### Calculated formation energy and volume per atom for crystals that contain indium

Below are 20 crystals that contain indium. Their formation energy and volume per atom come from SevenNet-l3i5 calculations carried out in SevenNet 0.13.0.

```
crystal	formation energy (eV/atom)	volume per atom (Å³)
GaInP2N4O2 (P1)	-0.676	12.834
Sc3Al2InN6 (Pmm2)	-1.232	10.889
Li4AlGa2InO8 (C2)	-2.102	12.047
Sc3In2N5 (C2/m)	-1.033	12.205
TiIn2 (P4/mmm)	-0.062	24.552
In3Sb2As (Cc)	-0.155	34.166
Ga5InSb3AsP2 (Cm)	-0.228	26.328
Sc3In5N8 (Cmm2)	-0.566	15.527
In2O3 (C2/m)	-1.507	13.792
In2Pt10TeC (Pmmm)	-0.008	16.751
In2AuSb2 (P-3m1)	0.077	25.638
In2Ni (I4/mcm)	-0.163	18.681
Y4AlInN6 (Pmmm)	-1.179	13.604
Al3InAsN3 (Pm)	-0.645	14.303
In6Sb3AsP2 (Pmm2)	-0.164	31.867
AlGa2InO6 (Pm)	-1.997	11.483
Sc3InN4 (Fmmm)	-1.368	11.948
Al2Ga3InN6 (P31m)	-0.720	11.937
AlIn2N3 (R3)	-0.381	14.102
Al5In2As7 (I-4m2)	-0.414	25.295
```

The volume per atom ranges from 10.889 Å³ for Sc3Al2InN6 to 34.166 Å³ for In3Sb2As. Comparing any two crystals, the one with the larger volume per atom usually has the higher formation energy too. Ga5InSb3AsP2 and In2Pt10TeC go against this tendency: Ga5InSb3AsP2 has the larger volume per atom (26.328 Å³ against 16.751 Å³), yet its formation energy, -0.228 eV/atom, is lower than that of In2Pt10TeC, -0.008 eV/atom. Another exception is In2O3 compared with Al2Ga3InN6. Although In2O3 has the larger volume per atom, 13.792 Å³ against 11.937 Å³ for Al2Ga3InN6, it has a lower formation energy: -1.507 eV/atom against -0.720 eV/atom. The volume per atom hardly separates Li4AlGa2InO8 from Sc3In2N5 (12.047 Å³ and 12.205 Å³), while the formation energy does: -2.102 eV/atom for Li4AlGa2InO8, -1.033 eV/atom for Sc3In2N5.